We computed Fermi velocity and volume per atom with PBE in the unnamed code for 9 crystals of three elements, and the table gives the results.

```
crystal               mean Fermi velocity (×10⁵ m/s)  volume per atom (Å³)
TiNbC2 (P-6m2)                                  2.82                 11.25
NiGeC (half-Heusler)                            5.50                 12.05
ScTaCo2 (P4/mmm)                                2.61                 15.09
Ti2MnCo (P4/mmm)                                2.76                 13.11
Hf2CuPt (P4/mmm)                                3.52                 17.78
RuMoN2 (R-3m)                                   4.52                  9.95
NaZrS2 (R3m)                                    4.80                 20.31
NiAgAu2 (F-43m)                                 5.41                 16.27
ScZn2Ru (Heusler)                               3.31                 15.52
```

The volume per atom runs from 9.95 Å³ for RuMoN2 up to 20.31 Å³ for NaZrS2. In this table, the volume per atom and the Fermi velocity show no clear relation to each other.